### The minimum direct gap and ionisation energy of selected films with (110) faces, as calculated

This data set lists the minimum direct gap and ionisation energy of 12 films with (110) faces, all calculated with PBE in PySCF 2.15.1. The crystal structures used here had already been relaxed with PBEsol before these calculations were run.

| crystal | crystal structure | film | minimum direct gap (eV) | ionisation energy (eV) |
|---|---|---|---|---|
| GeSnTeSe(110) | P4mm | 5.9 Å | 0.9 | 4.21 |
| GaSb(110) | zinc blende | 8.6 Å | 1.0 | 4.43 |
| SnS2(110) | I-42d | 10.2 Å | 1.5 | 6.51 |
| AlN(110) | zinc blende | 9.3 Å | 3.0 | 5.63 |
| PbSe(110) | rock salt | 17.5 Å | 0.7 | 4.60 |
| InAs(110) | zinc blende | 8.6 Å | 0.9 | 4.78 |
| ZnSe(110) | zinc blende | 8.0 Å | 2.1 | 5.58 |
| ScIn2N3(110) | – | 11 Å, Sc at the surface | 0.7 | 3.43 |
| Pb3TeSeS(110) | I4mm | 9.3 Å | 0.7 | 4.39 |
| AlP(110) | zinc blende | 3.9 Å | 2.5 | 6.13 |
| CdTe(110) | zinc blende | 9.3 Å | 1.6 | 5.23 |
| HgTe(110) | zinc blende | 11.5 Å | 0.5 | 4.47 |

Of all entries, SnS2(110) has the highest ionisation energy, at 6.51 eV, while ScIn2N3(110) has the lowest ionisation energy, at 3.43 eV. A larger minimum direct gap mostly goes together with a higher ionisation energy in this set, with some exceptions.

An example that runs the other way is GeSnTeSe(110), whose minimum direct gap of 0.9 eV is larger than the 0.5 eV of HgTe(110), while its ionisation energy, 4.21 eV, is lower than the 4.47 eV found for HgTe(110). A further exception is GaSb(110), which has a larger minimum direct gap than PbSe(110) (1.0 eV against 0.7 eV), yet its ionisation energy, at 4.43 eV, is lower than that of PbSe(110), which is 4.60 eV.